## Surface energy and maximum atomic spin moment for a set of films with (001) faces

In the table below, 19 films with (001) faces are listed together with their surface energy and maximum atomic spin moment, which were calculated with PBEsol using the unnamed plane-wave code.

| crystal | crystal structure | film | surface energy (J/m²) | max. spin moment of an atom (μB) |
|---|---|---|---|---|
| Ba2CuP2O8(001) | C2/m | 19.8 Å | 0.330 | 0.622 |
| HfVSe4(001) | P2_1/c | 6.0 Å | 0.610 | 0.917 |
| CoRu(001) | Cmcm | 11.7 Å | 3.120 | 1.274 |
| Ti2CrN3(001) | Immm | 17.5 Å | 2.800 | 1.799 |
| Al3Fe2(001) | I4/mmm | 21.4 Å | 1.260 | 0.089 |
| Ti3O5(001) | Cmcm | 9.9 Å | 1.109 | 0.000 |
| MnSe2(001) | Pa-3 | 11.6 Å | 0.750 | 2.946 |
| Fe(001) | bcc | 8.5 Å | 3.134 | 2.862 |
| FeNi(001) | Pmma | 8.6 Å | 2.427 | 2.783 |
| Ni2Pt(001) | Immm | 3.9 Å | 2.357 | 0.845 |
| Mn2ZnS3(001) | Immm | 10.7 Å | 0.773 | 3.900 |
| GdNbO4(001) | I4_1/a | 5.5 Å | 0.841 | 6.834 |
| BaFe2Se3(001) | Pnma | 8.9 Å | 0.552 | 2.951 |
| Co(001) | fcc | 19.1 Å | 2.941 | 1.845 |
| SrNiO2(001) | Cmcm | 5.6 Å | 1.119 | 0.650 |
| HoBi(001) | rock salt | 6.3 Å | 0.569 | 3.611 |
| CoCu3(001) | C2/c | 7.0 Å | 2.140 | 1.661 |
| Fe2Ni(001) | I4/mmm | 5.5 Å | 2.964 | 2.680 |
| FeCo(001) | Imma | 11.9 Å | 2.637 | 2.823 |

In this set, the maximum atomic spin moment is largest for GdNbO4(001) and smallest for Ti3O5(001), with values of 6.834 μB and 0.000 μB. No clear relation between the surface energy and the maximum atomic spin moment is seen in this table.